## Table of crystals of space group Cm with density, effective electron mass and volume per atom

What follows is a table of 7 crystals of space group Cm. The density, effective electron mass and volume per atom in it were calculated at the rev-vdW-DF2 level with VASP.

```
crystal     density (g/cm³)  electron mass (mₑ)  volume per atom (Å³)
B3PN2                 2.621                 0.4                 9.652
Mg2GePbO4             6.320                 0.5                12.889
CdGe2SnO4             6.232                 0.4                14.668
Ba2CuAgO3             5.373                 0.8                21.811
Ge6Sn2Se7S            5.432                 0.2                24.036
ZnSn7S8               4.915                 0.4                24.343
BaMnAsCl              4.351                 0.9                28.872
```

Sorting by volume per atom doesn't put the density values in any recognisable order for this table. For reference, the density follows directly from two numbers: the mean atomic mass and the volume per atom. Divide the first (in u) by the second (in Å³) and multiply by 1.6605, and you have g/cm³. If you sort by density, Mg2GePbO4 comes out on top with 6.320 g/cm³ and B3PN2 at the bottom with 2.621 g/cm³.